We report Poisson's ratio, Debye temperature, longitudinal speed of sound and volume per atom of 16 crystals that contain nitrogen, all computed with PET-OMAD-S using UPET.

\begin{tabular}{lrrrrr}
\hline
crystal & structure & Poisson's ratio & elastic Debye temperature (K) & longitudinal speed of sound (km/s) & volume per atom (Å³) \\
\hline
Cd4Si2GeSnN8 & P1 & 0.3073 & 462 & 6.180 & 12.98 \\
Al3GaIn2N6 & Cm & 0.2862 & 577 & 7.304 & 12.14 \\
ZrTi2Mo2N5 & C2/m & 0.3683 & 509 & 7.185 & 10.10 \\
Zr2SiGe3N8 & Cm & 0.3154 & 573 & 7.362 & 10.98 \\
Zr3AlN & Cmcm & 0.2466 & 451 & 6.063 & 17.07 \\
Sc6Al3GaN10 & Amm2 & 0.1950 & 903 & 9.706 & 10.27 \\
Zr3TiN4 & Pm-3m & 0.2629 & 651 & 7.774 & 11.25 \\
Sc2Al3GaN6 & Cm & 0.2195 & 880 & 9.442 & 9.55 \\
Sc2AlIn2N5 & R-3m & 0.2577 & 631 & 7.455 & 11.14 \\
YIn3N4 & Pm-3m & 0.2391 & 503 & 6.143 & 13.12 \\
ZrHf4N5 & Immm & 0.2540 & 511 & 6.061 & 11.45 \\
Sc3In2N5 & I4/mmm & 0.2339 & 645 & 7.537 & 11.75 \\
Ta3Nb5N8 & Imm2 & 0.2544 & 604 & 6.954 & 10.44 \\
Al2GaP2N & Imm2 & 0.2695 & 526 & 7.221 & 16.71 \\
Nb2VCN2 & I4mm & 0.2732 & 687 & 8.029 & 10.12 \\
Zr3InN4 & Pm-3m & 0.2765 & 562 & 6.998 & 12.08 \\
\hline
\end{tabular}

Longitudinal speed of sound and Debye temperature tend to increase together across the table. Compared with ZrHf4N5, Cd4Si2GeSnN8 has a higher longitudinal speed of sound, 6.180 km/s against 6.061 km/s, but a lower Debye temperature, 462 K against 511 K. Averaged over the 4 crystals that contain scandium, the Debye temperature is 765 K. The remaining crystals average 551 K.